This table covers 13 films that contain oxygen. The ionisation energy, electron affinity and minimum direct gap shown for each were calculated with PBE+D3, with CP2K 2026.2 as the code. Before these calculations, all structures were relaxed with PBEsol.

```
crystal,crystal structure,film,ionisation energy (eV),electron affinity (eV),minimum direct gap (eV)
Cu2O(111),Pn-3m,9.8 Å,4.89,4.343,0.55
MgZn3O4(11-20),P3m1,6.5 Å,5.95,4.144,1.82
In2O3(0001),R-3c,7.3 Å,6.80,5.117,1.69
La2O3(10-11),P-3m1,8.9 Å,2.16,0.877,1.28
SnSiO4(110),C222_1,15.3 Å,8.52,5.903,2.81
LaGaO3(001),Pnma,8.3 Å,6.01,3.335,2.68
GaInO3(0001),R-3,4.7 Å,5.34,3.944,1.45
Cd2As2O7(110),C2/m,10.9 Å,7.30,5.329,2.19
SrCa3O4(010),C2/m,3.4 Å,3.61,1.310,2.30
LaAgO2(11-20),R-3m,5.7 Å,3.75,1.647,2.21
SiGeO4(010),Cmmm,12.3 Å,7.74,5.415,2.34
SiO2(100),I4_1/amd,7.0 Å,7.11,2.735,4.59
LaBiSe2O(100),P4/nmm,4.1 Å,5.29,4.272,1.02
```

Of all the crystals listed, SnSiO4(110) has the largest electron affinity at 5.903 eV, while La2O3(10-11) has the smallest at 0.877 eV. As a rule of thumb for this table, the higher the ionisation energy, the larger the electron affinity, although the trend is not strict. For SiO2(100) against Cu2O(111) it works the other way: the higher ionisation energy belongs to SiO2(100) (7.11 eV against 4.89 eV), but the electron affinity of SiO2(100) is smaller (2.735 eV against 4.343 eV). LaGaO3(001) is another exception: its ionisation energy is higher than that of LaBiSe2O(100) (6.01 eV against 5.29 eV), yet its electron affinity is smaller (3.335 eV against 4.272 eV). On average, the electron affinity is 2.533 eV for the 4 crystals that contain lanthanum and 4.249 eV for all others.